For 6 crystals of space group P6_3/mmc that contain silver, the table gives lattice parameter a and density. The values come from LDA calculations run in GPAW. The column of mean atomic mass is taken from the formulas alone. With LDA, calculated volumes usually come out slightly small, so the densities are slightly high.

```json
[
  {"crystal": "Ag", "a (Å)": 2.83, "density (g/cm³)": 11.183, "mean atomic mass (u)": 108},
  {"crystal": "ScAgO2", "a (Å)": 3.15, "density (g/cm³)": 5.888, "mean atomic mass (u)": 46},
  {"crystal": "SrAgAs", "a (Å)": 4.44, "density (g/cm³)": 6.442, "mean atomic mass (u)": 90},
  {"crystal": "BaAgAs", "a (Å)": 4.52, "density (g/cm³)": 6.820, "mean atomic mass (u)": 107},
  {"crystal": "AgSiB", "a (Å)": 3.41, "density (g/cm³)": 6.061, "mean atomic mass (u)": 49},
  {"crystal": "SrAgP", "a (Å)": 4.31, "density (g/cm³)": 5.741, "mean atomic mass (u)": 75}
]
```

Lattice parameter a does not follow mean atomic mass in any clear way here. Lattice parameter a ranges from 2.83 Å for Ag up to 4.52 Å for BaAgAs.